All 13 crystals that contain indium in the table were run through UPET 0.3.1 with PET-OMAD-S to obtain their transverse speed of sound, Poisson's ratio and density.

| crystal | structure | transverse speed of sound (km/s) | Poisson's ratio | density (g/cm³) |
|---|---|---|---|---|
| YScInN3 | I4mm | 4.067 | 0.24 | 6.317 |
| GaInBSb3 | P3m1 | 2.056 | 0.30 | 5.850 |
| Ga3InB2P6 | P-4m2 | 3.607 | 0.27 | 4.173 |
| In3Au2Sn | R-3m | 1.112 | 0.41 | 10.037 |
| AlGaIn2S6 | P1 | 2.192 | 0.23 | 3.623 |
| ScIn3 | Cu3Au type | 1.899 | 0.32 | 7.350 |
| ZnIn2SnN4 | Pm | 2.863 | 0.32 | 6.714 |
| Mg2VInO6 | Cc | 2.763 | 0.35 | 4.333 |
| AlGaIn2Sb4 | Cm | 2.123 | 0.27 | 5.331 |
| ScInN2 | P4/mmm | 4.218 | 0.24 | 6.543 |
| Al3InP4 | Pm | 3.498 | 0.29 | 3.072 |
| InAg3Au | R3m | 1.599 | 0.37 | 11.831 |
| Zr3InN4 | Pm-3m | 3.889 | 0.28 | 7.638 |

Of all entries, In3Au2Sn comes out with the highest Poisson's ratio (0.41) and AlGaIn2S6 with the lowest Poisson's ratio (0.23). Sorting by Poisson's ratio roughly reverses the order by transverse speed of sound, with a higher Poisson's ratio usually meaning a lower transverse speed of sound. Not every pair follows the tendency. The Poisson's ratio of Zr3InN4 is higher than that of AlGaIn2S6 (0.28 versus 0.23), while its transverse speed of sound of 3.889 km/s is higher than the 2.192 km/s of AlGaIn2S6. Also off the trend are ZnIn2SnN4 and AlGaIn2Sb4. The Poisson's ratio of ZnIn2SnN4 is higher (0.32 against 0.27), while its transverse speed of sound is higher than that of AlGaIn2Sb4 (2.863 km/s against 2.123 km/s). Mean Poisson's ratio: 0.26 for the 3 crystals that contain aluminium, 0.31 for all others.